Calculated Young's modulus, band gap, longitudinal speed of sound and Poisson's ratio for crystals that contain germanium

Below are the Young's modulus, band gap, longitudinal speed of sound and Poisson's ratio of 6 crystals that contain germanium, all computed with RPBE using GPAW 26.7.0.

\begin{tabular}{lrrrrr}
\hline
crystal & structure & Young's modulus (GPa) & band gap (eV) & longitudinal speed of sound (km/s) & Poisson's ratio \\
\hline
Ge3As4 & P-43m & 66.7 & 0.3 & 3.99 & 0.2388 \\
SiGeSn2 & P-4m2 & 76.6 & 0.0 & 4.32 & 0.2245 \\
Ge4Te3S & Pm-3m & 92.6 & 0.0 & 4.22 & 0.1700 \\
Ge4TeS3 & Pm-3m & 100.1 & 0.0 & 4.82 & 0.1853 \\
SiGe & P-6m2 & 125.8 & 0.4 & 6.14 & 0.2006 \\
GeO2 & rutile & 299.4 & 1.0 & 7.81 & 0.2417 \\
\hline
\end{tabular}

Band gap and Poisson's ratio mostly rise together: a larger band gap usually means a higher Poisson's ratio. Not all crystals follow this. SiGe has a larger band gap than Ge3As4 (0.4 eV against 0.3 eV) but a lower Poisson's ratio (0.2006 against 0.2388).